Below are 7 point defects in crystals that contain fluorine with their maximum shift of a host atom, maximum atomic spin moment and gap between filled and empty levels, each calculated with PBEsol using VASP.

| crystal | crystal structure | defect | max. shift of a host atom (Å) | max. spin moment of an atom (μB) | gap between filled and empty levels (eV) |
|---|---|---|---|---|---|
| CoF2 | P4_2/mnm | F interstitial, cell of 25 atoms | 0.469 | 2.8 | 0.000 |
| AgAuF4 | I4/mcm | F vacancy, cell of 23 atoms | 0.185 | 0.4 | 0.072 |
| Cs2SiF6 | Fm-3m | F vacancy, cell of 35 atoms | 0.040 | 0.2 | 1.372 |
| LiNbF6 | R-3 | Cu interstitial, −2% biaxial strain in the (0001) plane, cell of 33 atoms | 0.344 | 0.2 | 0.023 |
| Cs2HfF6 | P-3m1 | Cs vacancy, cell of 26 atoms | 0.179 | 0.1 | 0.000 |
| MgF2 | P4_2/mnm | F interstitial, −2.4% biaxial strain in the (001) plane, cell of 25 atoms | 0.908 | 0.4 | 1.202 |
| BaF2 | fluorite | F vacancy, cell of 23 atoms | 0.022 | 0.0 | 0.402 |

In this table, the F interstitial in MgF2 has the largest maximum shift of a host atom, at 0.908 Å, and the F vacancy in BaF2 the smallest, at 0.022 Å. On the whole, a larger maximum shift of a host atom goes with a larger maximum atomic spin moment, but not in every case. One exception is the Cu interstitial in LiNbF6, with a maximum shift of a host atom of 0.344 Å and a maximum atomic spin moment of 0.2 μB, compared with the F vacancy in AgAuF4, with a maximum shift of a host atom of 0.185 Å and a maximum atomic spin moment of 0.4 μB. Its maximum shift of a host atom is larger, but its maximum atomic spin moment is smaller.